Here we collect 8 crystals that contain antimony. For each one the table gives the volume per atom, minimum optical phonon frequency and density, calculated with PET-OMAD-S using UPET.

| crystal | structure | volume per atom (Å³) | min. optical phonon at Γ (cm⁻¹) | density (g/cm³) |
|---|---|---|---|---|
| GeSb2S4 | I-4m2 | 22.388 | -146 | 4.709 |
| Al3Ga3Sb5N | P3m1 | 25.773 | -100 | 4.902 |
| AlGa2InSb4 | Cm | 30.123 | 34 | 5.294 |
| CdSnSbCl | Pmmn | 25.981 | -41 | 6.205 |
| GaSb | P4/mmm | 22.896 | 46 | 6.944 |
| In2Ag2Sb | Cm | 21.875 | 48 | 8.610 |
| TaNbSbAs | Imm2 | 18.922 | 113 | 10.323 |
| InPt2Sb | Pmn2_1 | 19.172 | 63 | 13.571 |

- Crystals with a higher minimum optical phonon frequency tend to have a higher density as well, though not in every case.
- An example that breaks the pattern: AlGa2InSb4 (minimum optical phonon frequency 34 cm⁻¹, density 5.294 g/cm³) and CdSnSbCl (minimum optical phonon frequency -41 cm⁻¹, density 6.205 g/cm³). Although the minimum optical phonon frequency of AlGa2InSb4 is higher, its density is lower.
- Among these crystals, TaNbSbAs has the highest minimum optical phonon frequency (113 cm⁻¹) and GeSb2S4 the lowest (-146 cm⁻¹).

Negative values in this phonon table are the usual way of writing imaginary frequencies. If you see one, the structure is not stable as it stands.